For this exercise we took 16 crystals of space group Imm2 and calculated their volume per atom and density with LAK, using VASP 6.6.1. The results are in the table. Unlike the other columns, the mean atomic mass needed no calculation. We worked it out from the formula.

```
crystal     mean atomic mass (u)  volume per atom (Å³)  density (g/cm³)
Mg3Te2Se                      68                  31.7              3.6
Si4Ge3Sn3                     69                  26.1              4.4
Si2GeSn2                      73                  27.3              4.5
Si3Ge5Sn2                     68                  25.2              4.5
SiGeSn                        73                  26.8              4.5
Zn5TeSeS3                     63                  22.8              4.6
SiGe5                         65                  23.5              4.6
AlGa6Sb7                      93                  30.7              5.0
EuAl2In2                      87                  25.4              5.7
CoPtRuSi6                     58                  14.3              6.7
Al3WN2                        49                  11.4              7.1
BaSrPb2O6                     74                  15.9              7.7
TaNbP2                        84                  16.3              8.5
HfTiPb2O6                     74                  13.6              9.0
TaNbAsP                       95                  17.1              9.2
Hf2Ta2NbC5                    87                  11.9             12.2
```

When we sorted the crystals by volume per atom, the density mostly went the other way: where the volume per atom was larger, the density was usually lower. Not all crystals followed this. Compared with Si3Ge5Sn2, AlGa6Sb7 had a larger volume per atom, 30.7 Å³ against 25.2 Å³, and still a higher density, 5.0 g/cm³ against 4.5 g/cm³. The atoms of AlGa6Sb7 weighed 93 u on average, while those of Si3Ge5Sn2 weighed 68 u. This difference in mass was why AlGa6Sb7 was the denser crystal, even with its larger volume per atom, because density is the mean atomic mass over the volume per atom.